# A look at maximum atomic spin moment and density of states near the Fermi level in point defects in crystals that contain palladium

None of the numbers below were measured. The maximum atomic spin moment and density of states near the Fermi level of these 12 point defects in crystals that contain palladium were calculated with PBEsol in VASP.

```
crystal     crystal structure                               defect  max. spin moment of an atom (μB)  DOS within 0.4 eV of the Fermi level (states/eV per atom)
Fe2CoNi4Pd               Pmmm  Ni-on-Fe antisite, cell of 32 atoms                             2.838                                                       0.93
Co5Ni4Pd                 P3m1                             8.33% Fe                             2.534                                                       1.09
Ni2Pd                    Immm                               25% Pt                             0.789                                                       1.49
Co5Pd                  P4/mmm                               10% Cu                             1.721                                                       1.03
FePd                     R-3m                               25% Ni                             2.798                                                       0.96
CoPd                     R-3m         Co vacancy, cell of 31 atoms                             1.902                                                       1.20
FePd3              Cu3Au type           Cu-doped, cell of 32 atoms                             3.216                                                       1.05
MnPd2                    Pnma           Co-doped, cell of 24 atoms                             3.775                                                       0.72
Co2Pd                   P-6m2                               25% Au                             1.895                                                       1.05
NiPd                     P4mm                             16.7% Ag                             0.720                                                       1.38
Ni5Pd                    C2/m           Co-doped, cell of 36 atoms                             1.869                                                       1.48
MnPd                CsCl type           Pt-doped, cell of 32 atoms                             3.776                                                       0.65
```

Of all the crystals here, Ni2Pd with 25% Pt has the highest density of states near the Fermi level (1.49 states/eV per atom) and Pt-doped MnPd the lowest (0.65 states/eV per atom). Here density of states near the Fermi level and maximum atomic spin moment pull in opposite directions. Where the density of states near the Fermi level is higher, the maximum atomic spin moment is usually smaller. Not every crystal fits. Co5Ni4Pd with 8.33% Fe has a density of states near the Fermi level of 1.09 states/eV per atom and Co5Pd with 10% Cu one of 1.03 states/eV per atom, so the density of states near the Fermi level of Co5Ni4Pd with 8.33% Fe is higher. Yet the maximum atomic spin moment of Co5Ni4Pd with 8.33% Fe is larger: 2.534 μB against 1.721 μB. The comparison of Cu-doped FePd3 with FePd with 25% Ni also goes against the trend. The density of states near the Fermi level of Cu-doped FePd3 is higher (1.05 states/eV per atom versus 0.96 states/eV per atom), while its maximum atomic spin moment (3.216 μB) is larger than that of FePd with 25% Ni (2.798 μB). Although the density of states near the Fermi level of Co5Pd with 10% Cu (1.03 states/eV per atom) is close to that of Cu-doped FePd3 (1.05 states/eV per atom), the two differ clearly in maximum atomic spin moment: 1.721 μB for Co5Pd with 10% Cu, 3.216 μB for Cu-doped FePd3.